Table of mean nearest-neighbour distance, elastic constant C11, maximum zone-centre phonon frequency without LO shift and elastic constant C12: crystals that contain germanium

Here you will find 8 crystals that contain germanium together with their mean nearest-neighbour distance, elastic constant C11, maximum zone-centre phonon frequency without LO shift and elastic constant C12. Every value comes from a PBEsol calculation run in GPAW.

| crystal | mean nearest-neighbour distance (Å) | C11 (GPa) | max. phonon at Γ, no LO shift (cm⁻¹) | C12 (GPa) |
|---|---|---|---|---|
| BaMgGe (half-Heusler) | 3.14 | 73.2 | 177.21 | 14 |
| Sr4GeBr4 (P-43m) | 3.06 | 34.9 | 154.65 | 19 |
| Ba3GeSe4 (P4/mmm) | 3.05 | 73.7 | 192.26 | 42 |
| SiGe7 (P-43m) | 2.43 | 120.8 | 380.63 | 48 |
| VWSi2Ge2 (P4/mmm) | 2.56 | 312.3 | 411.38 | 140 |
| NbWSi3Ge (P4mm) | 2.64 | 327.9 | 407.12 | 148 |
| NiRu2Si2Ge (P4/mmm) | 2.50 | 370.7 | 416.06 | 151 |
| Cr3Ge2 (P-6m2) | 2.33 | 304.4 | 384.19 | 176 |

- The mean nearest-neighbour distance mostly runs against the elastic constant C12: when the elastic constant C12 is higher, the mean nearest-neighbour distance is usually smaller.
- One exception is NbWSi3Ge. Its elastic constant C12 is higher than that of SiGe7 (148 GPa against 48 GPa), yet its mean nearest-neighbour distance is larger (2.64 Å against 2.43 Å).
- Among the crystals in the table, BaMgGe has the largest mean nearest-neighbour distance at 3.14 Å, and Cr3Ge2 has the smallest at 2.33 Å.